# Films with (001) faces and their calculated density of states near the Fermi level and work function

This table gives the density of states near the Fermi level and work function of 20 films with (001) faces as calculated with PBE in CP2K 2026.2. All calculations start from structures that were relaxed earlier with PBEsol.

```
crystal,crystal structure,film,DOS within 0.2 eV of the Fermi level (states/eV per atom),work function (eV)
ScN(001),rock salt,13.4 Å,0.02,3.6
YSb(001),rock salt,9.2 Å,0.14,4.1
Au(001),fcc,8.2 Å,0.28,5.2
MoP4(001),C2/c,10.8 Å,0.29,4.9
WO2(001),rutile,9.3 Å,0.32,3.3
GaAu(001),Pnma,6.3 Å,0.33,4.1
WSi2(001),I4/mmm,15.7 Å,0.36,4.6
NbSi2(001),I4/mmm,8.2 Å,0.36,4.3
YSe(001),rock salt,8.5 Å,0.38,2.7
NiRuGe2(001),P2_1/m,12.6 Å,0.40,4.5
Ti2NbN3(001),Immm,9.1 Å,0.43,3.4
CoNiSiGe(001),P2_1/m,17.5 Å,0.44,4.4
TaP4(001),C2/c,8.3 Å,0.44,5.1
Nb3CN2(001),Immm,14.1 Å,0.46,3.3
NiAs2(001),–,"9 Å, Ni at the surface",0.49,4.6
CoPtSi2(001),P2_1,4.7 Å,0.54,5.0
FeB(001),Cmcm,5.9 Å,0.68,4.9
HfMnAu(001),–,"12 Å, Mn at the surface",0.69,3.5
Ta2MoSi6(001),C222,6.5 Å,0.82,4.2
LaTiGe2(001),Cmcm,6.2 Å,1.22,3.3
```

In these data the work function does not follow the density of states near the Fermi level in any evident way. The 3 crystals that contain nitrogen have a mean work function of 3.4 eV, the others one of 4.3 eV.